## Table of band gap and mean nearest-neighbour distance: sheets that contain nitrogen

The table below lists the band gap and mean nearest-neighbour distance of 11 sheets that contain nitrogen. I calculated all values with PBE in CP2K.

```
crystal     band gap (eV)  mean nearest-neighbour distance (Å)
AlBN2                3.57                               1.5387
B3PN2                2.05                               1.5422
B3P2N                0.92                               1.5979
GaN                  2.11                               1.8612
Al4N3Cl3             3.01                               1.9218
Al3P2N               1.90                               1.9680
Ga4N3Cl3             1.89                               1.9842
Ga3P2N               0.91                               2.0044
Ti4BrN4Cl3           0.61                               2.1712
Y2CIBrN              0.00                               2.1949
In4N3Cl3             0.82                               2.2572
```

The band gap ranges from 0.00 eV for Y2CIBrN up to 3.57 eV for AlBN2. In most cases, the crystal with the larger mean nearest-neighbour distance has the smaller band gap. I note an exception in Al4N3Cl3 and B3PN2: Al4N3Cl3 has the larger mean nearest-neighbour distance (1.9218 Å, against 1.5422 Å for B3PN2), while its band gap of 3.01 eV is larger than the 2.05 eV of B3PN2. The same happens for Al3P2N and B3P2N. Of the two, Al3P2N has the larger mean nearest-neighbour distance (1.9680 Å, compared with 1.5979 Å for B3P2N), and still its band gap, 1.90 eV, is larger than the 0.92 eV I get for B3P2N. Of the crystals in the table, 3 contain aluminium. Their mean band gap is 2.83 eV, against 1.16 eV for the remaining ones.